We calculated the electron affinity, minimum direct gap, ionisation energy and mean nearest-neighbour distance of 7 single layers with r2SCAN+rVV10. The calculations used VASP 6.6.1. The table gives the results.

```
crystal    electron affinity (eV)  minimum direct gap (eV)  ionisation energy (eV)  mean nearest-neighbour distance (Å)
BN                            0.9                     5.42                    6.04                               1.4441
BP                            4.2                     1.09                    5.26                               1.8469
BAs                           4.1                     0.98                    5.10                               1.9439
BSb                           4.2                     0.45                    4.67                               2.1465
PtSe2                         4.4                     1.81                    5.95                               2.5089
Ge2Sb2S5                      4.8                     0.77                    5.52                               2.6700
Sc2Ge2Se5                     4.9                     1.08                    6.02                               2.7087
```

The largest electron affinity in the table belongs to Sc2Ge2Se5 (4.9 eV). The smallest electron affinity belongs to BN (0.9 eV). Crystals with a larger mean nearest-neighbour distance tend to have a larger electron affinity. Compare BAs with BP. The mean nearest-neighbour distance of BAs is larger, at 1.9439 Å against 1.8469 Å. But its electron affinity is smaller, at 4.1 eV against 4.2 eV. For the 4 crystals that contain boron, the electron affinity averages 3.4 eV. The remaining crystals average 4.7 eV.